# Volume per atom, Debye temperature and elastic constant C33 of crystals of space group P-3m1 from calculation

Here you find 11 crystals of space group P-3m1 with their volume per atom, Debye temperature and elastic constant C33, each calculated with MACE-MPA-0 in MACE.

| crystal | volume per atom (Å³) | elastic Debye temperature (K) | C33 (GPa) |
|---|---|---|---|
| CrMo3N4 | 9.6 | 741.01 | 772 |
| HfMo2N3 | 10.8 | 551.02 | 595 |
| AlGa3Ag4O8 | 12.3 | 427.03 | 425 |
| Zr2HfN3 | 12.0 | 541.19 | 396 |
| Y2ScN3 | 13.7 | 684.98 | 369 |
| GaInCu2O4 | 12.9 | 384.36 | 337 |
| YIn2N3 | 13.7 | 457.20 | 287 |
| Zr2GeO6 | 10.7 | 532.91 | 269 |
| Ta2NbSiC2 | 13.3 | 346.69 | 223 |
| HfTi2Pb3O9 | 13.3 | 415.08 | 215 |
| Sc3Sb2S | 22.8 | 332.99 | 113 |

Sort the table by elastic constant C33, and the volume per atom mostly decreases along it. Compare AlGa3Ag4O8 and Zr2GeO6: the elastic constant C33 is 425 GPa for AlGa3Ag4O8 and 269 GPa for Zr2GeO6, while the volume per atom is 12.3 Å³ and 10.7 Å³. So AlGa3Ag4O8 has the higher elastic constant C33 but a larger volume per atom. Y2ScN3 likewise departs from the pattern when you set it beside Ta2NbSiC2. Its elastic constant C33 is higher (369 GPa versus 223 GPa), but its volume per atom is larger, with 13.7 Å³ against 13.3 Å³. Sc3Sb2S has the largest volume per atom in the table, 22.8 Å³, and CrMo3N4 has the smallest, 9.6 Å³.

Not every crystal here is known to exist. Calculations of this kind do not show which ones can be made.